## Computed band gaps of crystals of four elements

The table lists the band gaps of 8 crystals of four elements, calculated with CAM-B3LYP in VASP. Unlike the other columns, the mean atomic mass is derived from the formula rather than calculated.

| crystal | structure | band gap (eV) | mean atomic mass (u) |
|---|---|---|---|
| Zn2AlAgS4 | I-42m | 5.81 | 49 |
| MgZrInIr | F-43m | 3.33 | 106 |
| MgZrAlIr | F-43m | 3.79 | 84 |
| MgZrTlIr | F-43m | 3.16 | 128 |
| Al2CuAuSe4 | I-4 | 4.42 | 79 |
| Al2GaAg3S6 | P31m | 5.16 | 53 |
| AlCd2AgS4 | I-42m | 5.21 | 61 |
| ZnCu2GeSe4 | I-42m | 3.38 | 73 |

Crystals with a larger band gap tend to have a lower mean atomic mass. The trend does not hold for MgZrAlIr and ZnCu2GeSe4. Although the band gap of MgZrAlIr is larger (3.79 eV compared with 3.38 eV), its mean atomic mass is higher, at 84 u against 73 u. Of the crystals in the table, Zn2AlAgS4 has the largest band gap (5.81 eV) and MgZrTlIr the smallest band gap (3.16 eV).